**Table of volume per atom and density for crystals of three elements**

The table lists the volume per atom and density of 12 crystals of three elements, calculated with SevenNet-0 in SevenNet 0.13.0. The mean atomic mass is not a calculated result but follows directly from the chemical formula.

```
crystal            volume per atom (Å³)  mean atomic mass (u)  density (g/cm³)
HfB2O5 (P2_1/c)                     8.6                    35            6.721
Y2MgGe2 (P4/mbm)                   22.7                    69            5.090
TaWSi4 (P4/mmm)                    14.3                    80            9.259
EuCo2Ge2 (I4/mmm)                  16.9                    83            8.175
HfSn3O8 (P2)                       12.4                    55            7.402
Ta4CoNi (P4/nmm)                   17.3                   140           13.490
InAu3Bi2 (I4/mmm)                  26.1                   187           11.907
Cu4Ag3Pt (Pmm2)                    14.7                    97           10.937
CoSnO3 (R-3)                       11.8                    45            6.355
ZnSiN2 (R-3m)                       8.8                    30            5.741
HfTi3O8 (P-4m2)                    10.4                    38            5.981
GaIn2P3 (Imm2)                     24.4                    65            4.444
```

The volume per atom ranges from 8.6 Å³ for HfB2O5 to 26.1 Å³ for InAu3Bi2. With some exceptions, the crystals with a larger volume per atom are also those with a higher mean atomic mass. An exception is GaIn2P3: its volume per atom is larger than that of Cu4Ag3Pt (24.4 Å³ against 14.7 Å³), yet its mean atomic mass is lower (65 u against 97 u). The mean volume per atom is 10.8 Å³ over the 4 entries that contain oxygen and 18.1 Å³ over all other entries.